# Elastic constant C11 and mean nearest-neighbour distance computed for crystals of space group P-43m

Calculated quantities: elastic constant C11 and mean nearest-neighbour distance. Set: 10 crystals of space group P-43m. Method: PET-OMat-S. Program: UPET.

| crystal | C11 (GPa) | mean nearest-neighbour distance (Å) |
|---|---|---|
| Si5Sn3 | 97.29 | 2.49 |
| Si3Bi4 | 49.80 | 2.75 |
| Ni4N | 177.39 | 1.74 |
| Si3P4 | 121.61 | 2.29 |
| Zn4TeSe3 | 73.17 | 2.52 |
| Ta4GeC3 | 226.26 | 2.16 |
| Si3As4 | 90.23 | 2.43 |
| Mg4OsN4 | 227.98 | 2.09 |
| Mg4VN4 | 238.58 | 2.06 |
| Si3Sb4 | 66.30 | 2.65 |

The highest elastic constant C11 in the table belongs to Mg4VN4 (238.58 GPa), the lowest to Si3Bi4 (49.80 GPa). A larger mean nearest-neighbour distance is mostly accompanied by a lower elastic constant C11.

Mg4OsN4 and Ni4N deviate from this tendency. Mg4OsN4 has the larger mean nearest-neighbour distance of the two (2.09 Å against 1.74 Å), yet its elastic constant C11 is higher than that of Ni4N (227.98 GPa against 177.39 GPa). Of the crystals in the table, 3 contain nitrogen. Their mean elastic constant C11 is 214.65 GPa, compared with 103.52 GPa for the others. In the series Si3P4 121.61 GPa, Si3As4 90.23 GPa, Si3Sb4 66.30 GPa, Si3Bi4 49.80 GPa, one element is replaced by the next one down its group at each step, and the elastic constant C11 falls at every step.